For 8 crystals of the WC type we now have density of states near the Fermi level and lattice parameter c, calculated at the rSCAN level in GPAW. They are all in the table.

| crystal | DOS within 0.2 eV of the Fermi level (states/eV per atom) | c (Å) |
|---|---|---|
| LuHf | 1.1 | 5.213 |
| AlRu | 0.5 | 3.859 |
| MoP | 0.4 | 3.179 |
| GaP | 0.4 | 3.110 |
| TaAs | 0.1 | 3.451 |
| TaP | 0.1 | 3.315 |
| NbN | 0.1 | 2.866 |
| TaN | 0.0 | 2.882 |

Density of states near the Fermi level and lattice parameter c tend to go up together here: where the density of states near the Fermi level is higher, the lattice parameter c is mostly larger as well. Not every pair follows it. For GaP the density of states near the Fermi level is 0.4 states/eV per atom and for TaAs it is 0.1 states/eV per atom, but the lattice parameter c of GaP (3.110 Å) is smaller than that of TaAs (3.451 Å).

The density of states near the Fermi level of LuHf is highest in the table at 1.1 states/eV per atom, while that of TaN is lowest at 0.0 states/eV per atom. Among the crystals, 3 contain tantalum. Their mean density of states near the Fermi level is 0.1 states/eV per atom, against 0.5 states/eV per atom for the remaining ones.